The values below are density, lattice parameter a, band gap and formation energy of 7 crystals of space group Im-3m, computed with SCAN as implemented in VASP.

| crystal | density (g/cm³) | a (Å) | band gap (eV) | formation energy (eV/atom) |
|---|---|---|---|---|
| Cs3RbF4 | 5.12 | 7.1352 | 6.93 | -2.8077 |
| Cs3RbCl4 | 3.83 | 8.1599 | 5.73 | -2.2327 |
| Cs3RbBr4 | 4.30 | 8.5336 | 4.92 | -2.0949 |
| Cs3RbI4 | 4.35 | 9.1139 | 4.14 | -1.8574 |
| Ta7Ag | 16.47 | 6.5196 | 0.00 | 0.1198 |
| AgMo7 | 10.32 | 6.3072 | 0.00 | 0.2839 |
| WMo7 | 11.41 | 6.2905 | 0.00 | -0.0076 |

The largest lattice parameter a in the table belongs to Cs3RbI4 (9.1139 Å), the smallest to WMo7 (6.2905 Å). The lattice parameter a generally runs against the density: a higher density mostly comes with a smaller lattice parameter a. Compare Cs3RbI4 and Cs3RbCl4: the density is 4.35 g/cm³ for Cs3RbI4 and 3.83 g/cm³ for Cs3RbCl4, yet the lattice parameter a of Cs3RbI4, 9.1139 Å, is larger than that of Cs3RbCl4, 8.1599 Å. A mean lattice parameter a of 8.2356 Å holds for the 4 crystals that contain rubidium, and a mean of 6.3724 Å for all others. Replacing one element by the next in its group raises the lattice parameter a at each step: Cs3RbF4 7.1352 Å, Cs3RbCl4 8.1599 Å, Cs3RbBr4 8.5336 Å, Cs3RbI4 9.1139 Å.